**Density and mean nearest-neighbour distance for a set of crystals that contain bismuth**

This table gives the density and mean nearest-neighbour distance of 13 crystals that contain bismuth. The figures were calculated, using rSCAN within VASP. The column of mean atomic masses needs no calculation, since it comes straight from the formula.

```
crystal	density (g/cm³)	mean nearest-neighbour distance (Å)	mean atomic mass (u)
BiAs (R3m)	8.21	2.822	141.95
BiSe (rock salt)	8.33	3.062	143.98
KBiO3 (cubic perovskite)	6.60	2.278	59.21
InBi (zinc blende)	6.94	2.931	161.90
CoCuSnBi (P3m1)	10.00	2.567	112.54
PdBiSe (P2_13)	9.55	2.681	131.46
AlInBi2 (P-4m2)	6.53	2.819	139.94
CuAuSnBi (P3m1)	10.95	2.709	147.05
Ta3BiN4O4 (Cm)	8.50	1.966	72.65
Sr2Bi (I4/mmm)	5.35	3.446	128.07
AlGaBiSb (Pmm2)	5.75	2.702	106.86
BiSbO4 (Cmcm)	8.06	2.015	65.79
Mg4PbBi2P2 (P4/mmm)	5.23	2.700	87.15
```

Of the crystals listed, Sr2Bi has the largest mean nearest-neighbour distance (3.446 Å) and Ta3BiN4O4 the smallest (1.966 Å). There is a tendency, rather than a strict rule, for a higher mean atomic mass to accompany a larger mean nearest-neighbour distance. The trend does not hold for CuAuSnBi and Sr2Bi. Although the mean atomic mass of CuAuSnBi is higher (147.05 u against 128.07 u), its mean nearest-neighbour distance of 2.709 Å is smaller than the 3.446 Å of Sr2Bi.